### Calculated band gaps of crystals of space group R3m that contain oxygen

This table holds calculated values for 10 crystals of space group R3m that contain oxygen. It gives their band gaps. WC in FLEUR was used. The geometries used here were relaxed with another method, PBEsol. The mean atomic mass comes from the formula, not from the calculations.

```json
[
  {"crystal": "Al2O3", "band gap (eV)": 4.089, "mean atomic mass (u)": 20},
  {"crystal": "AlInCdO4", "band gap (eV)": 0.996, "mean atomic mass (u)": 45},
  {"crystal": "Ga2O3", "band gap (eV)": 1.916, "mean atomic mass (u)": 37},
  {"crystal": "BaSrTi2O6", "band gap (eV)": 2.066, "mean atomic mass (u)": 42},
  {"crystal": "CaTiO3", "band gap (eV)": 2.309, "mean atomic mass (u)": 27},
  {"crystal": "Mg4Zn3O7", "band gap (eV)": 2.339, "mean atomic mass (u)": 29},
  {"crystal": "InAgSO", "band gap (eV)": 0.000, "mean atomic mass (u)": 68},
  {"crystal": "CdFeSO", "band gap (eV)": 0.000, "mean atomic mass (u)": 54},
  {"crystal": "BaMgSO", "band gap (eV)": 2.530, "mean atomic mass (u)": 52},
  {"crystal": "CaMgSO", "band gap (eV)": 2.127, "mean atomic mass (u)": 28}
]
```

Mean band gap of the 4 crystals that contain sulfur: 1.164 eV. Mean band gap of the others: 2.286 eV. Crystals with a larger band gap mostly have a lower mean atomic mass. The tendency does not hold for BaMgSO and Ga2O3. The band gap of BaMgSO is larger (2.530 eV, against 1.916 eV for Ga2O3). Its mean atomic mass is higher (52 u, against 37 u).